# Selenium-doped crystals: maximum gap near the Fermi level, change in volume per atom and distance to the site's neighbours

Below are the maximum gap near the Fermi level, change in volume per atom and distance to the site's neighbours of 12 selenium-doped crystals. None of these numbers are measured. They come from PBEsol calculations done in VASP 6.6.1.

```
crystal     crystal structure                      defect  max. gap near the Fermi level (eV)  change in volume (%)  mean distance to neighbours (Å)
LaBiTe2O               P4/nmm  Se-doped, cell of 30 atoms                               0.537                 -1.16                            2.660
Al4SbAs3                P-43m  Se-doped, cell of 32 atoms                               0.555                 -0.03                            2.565
Si5SnN8                    Pm  Se-doped, cell of 28 atoms                               0.694                 -0.18                            2.316
ZnCdTe2                  P3m1  Se-doped, cell of 36 atoms                               0.744                 -1.06                            2.597
Mg3Ag2Te4               P-43m  Se-doped, cell of 36 atoms                               0.812                 -1.36                            2.649
CaMg2As2                P-3m1  Se-doped, cell of 30 atoms                               1.185                  0.13                            2.902
Al3AsP2                  P3m1  Se-doped, cell of 24 atoms                               1.265                 -0.54                            2.523
Mg3ZnTe2S2               Cmm2  Se-doped, cell of 32 atoms                               1.356                  0.94                            2.574
ZnS                    P6_3mc  Se-doped, cell of 32 atoms                               2.023                  0.79                            2.406
BaLa2PdO5              P4/mbm  Se-doped, cell of 36 atoms                               2.058                  3.97                            2.290
Na3ClO                  Pm-3m  Se-doped, cell of 40 atoms                               2.105                  0.51                            3.114
KCl                 CsCl type  Se-doped, cell of 32 atoms                               3.774                  1.41                            3.313
```

If you compare changes in volume per atom and maximum gaps near the Fermi level, the crystals with the larger changes in volume per atom mostly also have the larger maximum gaps near the Fermi level. The trend does not hold everywhere. Se-doped Al4SbAs3 has a larger change in volume per atom than Se-doped Mg3Ag2Te4 (-0.03 % vs. -1.36 %), and still its maximum gap near the Fermi level (0.555 eV) is smaller than that of Se-doped Mg3Ag2Te4 (0.812 eV). Se-doped Mg3ZnTe2S2 and Se-doped Na3ClO are another exception: Se-doped Mg3ZnTe2S2 has the larger change in volume per atom of the two (0.94 % against 0.51 %), yet its maximum gap near the Fermi level is smaller, at 1.356 eV compared with 2.105 eV for Se-doped Na3ClO. Se-doped KCl has the largest maximum gap near the Fermi level, at 3.774 eV, while Se-doped LaBiTe2O has the smallest, at 0.537 eV. Splitting the table helps here: the 4 crystals that contain tellurium average 0.862 eV in maximum gap near the Fermi level, the others 1.707 eV.